Calculated values of the mean nearest-neighbour distance, density and minimum direct gap for 16 crystals that contain indium are summarized below. The calculations used optB88-vdW as implemented in CP2K 2026.2.

| crystal | structure | mean nearest-neighbour distance (Å) | density (g/cm³) | minimum direct gap (eV) |
|---|---|---|---|---|
| InSe | P6_3/mmc | 2.70 | 5.189 | 0.18 |
| AlInP2 | P-4m2 | 2.44 | 3.590 | 1.50 |
| Sc2GaIn3N6 | Cm | 2.22 | 6.679 | 1.13 |
| InS | R3m | 2.56 | 4.494 | 0.48 |
| AlIn2N3 | Immm | 2.19 | 7.024 | 0.78 |
| GaInO3 | P6_3/mmc | 2.02 | 6.401 | 1.44 |
| In2CdS4 | spinel | 2.60 | 4.632 | 0.95 |
| Cs2NaInCl6 | Fm-3m | 2.81 | 3.475 | 2.87 |
| Sc6InN7 | R-3m | 2.26 | 4.901 | 1.22 |
| NaInS2 | R-3m | 2.73 | 3.887 | 1.87 |
| InGaZnO4 | R3m | 2.01 | 6.098 | 1.06 |
| InP | zinc blende | 2.59 | 4.527 | 0.25 |
| In2O3 | R3m | 2.16 | 6.565 | 0.68 |
| AlIn2AsP2 | Cm | 2.47 | 4.273 | 0.58 |
| GaInO3 | R3c | 2.00 | 6.697 | 1.45 |
| KInBrCl | Amm2 | 3.09 | 3.529 | 2.18 |

Of all entries, KInBrCl shows the largest mean nearest-neighbour distance and GaInO3 (R3c) the smallest, at 3.09 Å and 2.00 Å respectively. Crystals with a higher density tend to have a smaller mean nearest-neighbour distance, although the trend is not strict. An example that departs from the trend is InSe. Its density of 5.189 g/cm³ lies above the 3.590 g/cm³ of AlInP2, yet its mean nearest-neighbour distance is larger: 2.70 Å against 2.44 Å. A similar density does not imply a similar mean nearest-neighbour distance, as AlInP2 and KInBrCl show: 3.590 g/cm³ and 3.529 g/cm³ in density, but 2.44 Å and 3.09 Å in mean nearest-neighbour distance.